### Computed minimum direct gap, formation energy, effective hole mass and effective electron mass of crystals that contain selenium

Below are the minimum direct gap, formation energy, effective hole mass and effective electron mass of 8 crystals that contain selenium, all calculated with r2SCAN in the unnamed code. Keep in mind that some of these crystals exist only on paper, and the calculations say nothing about whether each one can be made.

```
crystal     structure  minimum direct gap (eV)  formation energy (eV/atom)  hole mass (mₑ)  electron mass (mₑ)
GaCd2AgSe4      I-42m                     0.89                     −0.6512           0.277                0.10
ZnCd3Se2S2       Cmm2                     1.36                     −0.8092           0.317                0.13
Zn5HgSe2S4         Cm                     1.37                     −0.8063           0.443                0.15
Li2In2SeS3         C2                     2.50                     −1.1246           0.622                0.30
NaLiGa2Se4     C222_1                     2.43                     −0.9885           0.653                0.29
Mg2CdSeS2      Cmc2_1                     2.95                     −1.3440           0.694                0.24
Hg6TeSe3S2         P2                     0.91                     −0.1944           0.858                0.37
CaAlGaSe4         I-4                     3.05                     −1.2429           0.863                0.32
```

On the whole, the formation energy falls as the minimum direct gap rises in this table. Zn5HgSe2S4 doesn't follow this. Its minimum direct gap is larger than that of ZnCd3Se2S2 (1.37 eV against 1.36 eV), yet its formation energy, −0.8063 eV/atom, is higher than the −0.8092 eV/atom of ZnCd3Se2S2. In terms of formation energy, the range runs from −1.3440 eV/atom for Mg2CdSeS2 up to −0.1944 eV/atom for Hg6TeSe3S2.